# Reading a table of crystals that contain gallium: Fermi velocity and density of states near the Fermi level

Consider the following 13 crystals that contain gallium. Their Fermi velocity and density of states near the Fermi level were calculated using Elk 10.4.9 at the PBEsol level, and the results are given in the table. All geometries were taken from earlier relaxations with r2SCAN. The mean atomic mass is simply worked out from the formula, and so stands apart from the calculated values.

```
crystal            mean Fermi velocity (×10⁵ m/s)  DOS within 0.2 eV of the Fermi level (states/eV per atom)  mean atomic mass (u)
ScGa2 (P6/mmm)                              5.661                                                        0.4                    61
TiGa2 (I4/mmm)                              4.256                                                        0.7                    62
GaAuSe2 (P-3m1)                             5.729                                                        0.4                   106
GaAs (NiAs type)                            8.116                                                        0.4                    72
SrGa2 (P6/mmm)                              5.732                                                        0.4                    76
GaInSb2 (R-3m)                              8.840                                                        0.6                   107
GaAs (rock salt)                            9.476                                                        0.6                    72
GaAuS2 (P-3m1)                              3.835                                                        0.3                    83
Ga2Pb (CdI2 type)                          12.271                                                        0.4                   116
HfGa2Ag (P4/mmm)                            7.106                                                        0.3                   106
GaCo (CsCl type)                            2.637                                                        0.7                    64
Ga2PN (P-3m1)                               8.924                                                        0.3                    46
GaSi (I-4m2)                               11.354                                                        0.4                    49
```

In this table there is no clear relation between the Fermi velocity and the density of states near the Fermi level. Looking down the Fermi velocity column, the values run from 2.637 ×10⁵ m/s for GaCo up to 12.271 ×10⁵ m/s for Ga2Pb. A near match in Fermi velocity between GaInSb2 and Ga2PN (8.840 ×10⁵ m/s against 8.924 ×10⁵ m/s) does not carry over to the density of states near the Fermi level, which is 0.6 states/eV per atom for GaInSb2 and 0.3 states/eV per atom for Ga2PN.